# Band gaps across crystals of space group P3m1

This table gives calculated band gaps for 7 crystals of space group P3m1. The calculations used rSCAN and were run in GPAW. All structures had been relaxed with r2SCAN before these calculations. Unlike the other columns, the mean atomic mass needs no calculation. The formula gives it.

| crystal | mean atomic mass (u) | band gap (eV) |
|---|---|---|
| GeSn2Pb4C | 143.9 | 0.00 |
| SnC5 | 29.8 | 0.00 |
| GeC5 | 22.1 | 1.28 |
| YAgTe2 | 113.0 | 1.35 |
| Y2AlInN4 | 47.0 | 1.47 |
| YAgSe2 | 88.7 | 2.10 |
| YAgS2 | 65.2 | 2.48 |

Here is a series in which a single element moves down its group: YAgS2 2.48 eV, YAgSe2 2.10 eV, YAgTe2 1.35 eV. The band gap goes down at every step. Knowing the mean atomic mass of a crystal in this table says little about its band gap. Crystals that contain carbon (3 of them) average 0.43 eV in band gap, against 1.85 eV for the remainder.